The following table collects calculated values of the change in volume per atom, distance to the site's neighbours and density of states near the Fermi level for 10 point defects in crystals that contain nickel. Each value was obtained with SCAN, as implemented in VASP.

```
crystal      crystal structure                                           defect  change in volume (%)  mean distance to neighbours (Å)  DOS within 0.4 eV of the Fermi level (states/eV per atom)
NiRu                      R-3m                       Pt-doped, cell of 32 atoms                 0.900                            2.611                                                        1.2
Ni                         fcc                       Ru-doped, cell of 27 atoms                 1.707                            2.470                                                        1.1
Co3Ni4Pt                P4/mmm                                           25% Cu                 1.368                            2.571                                                        0.9
Co2NiPt                   P3m1                                           25% Fe                -2.494                            2.589                                                        0.7
Ni3S2                      R32   25% Cl, −3% biaxial strain in the (0001) plane                 1.695                            2.316                                                        0.6
Ni3S4                    Fd-3m                                         16.7% Ga                 4.321                            2.382                                                        0.5
MnFe2Ni6Pt3               Pmm2                                         16.7% Li                 0.395                            2.594                                                        0.5
NiPdGe                  P4/nmm                                           25% Fe                -1.058                            2.805                                                        0.4
Al4Ni3Pt                P4/mmm                                         16.7% Ag                 4.269                            2.567                                                        0.3
Ni2PtIrSi4                  Pm  12.5% Pd, −1% biaxial strain in the (100) plane                 0.910                            2.614                                                        0.2
```

- The distance to the site's neighbours ranges from 2.316 Å for Ni3S2 with 25% Cl to 2.805 Å for NiPdGe with 25% Fe.
- Crystals with a larger change in volume per atom tend to have a smaller distance to the site's neighbours.
- The tendency does not hold for Ni2PtIrSi4 with 12.5% Pd and Co2NiPt with 25% Fe. Of the two, Ni2PtIrSi4 with 12.5% Pd has the larger change in volume per atom, at 0.910 % compared with -2.494 %. Its distance to the site's neighbours, however, is larger: 2.614 Å compared with 2.589 Å.
- The tendency is broken once more by Al4Ni3Pt with 16.7% Ag in comparison with Ni3S2 with 25% Cl. Of the two, Al4Ni3Pt with 16.7% Ag shows the larger change in volume per atom, 4.269 % as opposed to 1.695 %. Its distance to the site's neighbours of 2.567 Å is larger than that of Ni3S2 with 25% Cl, which is 2.316 Å.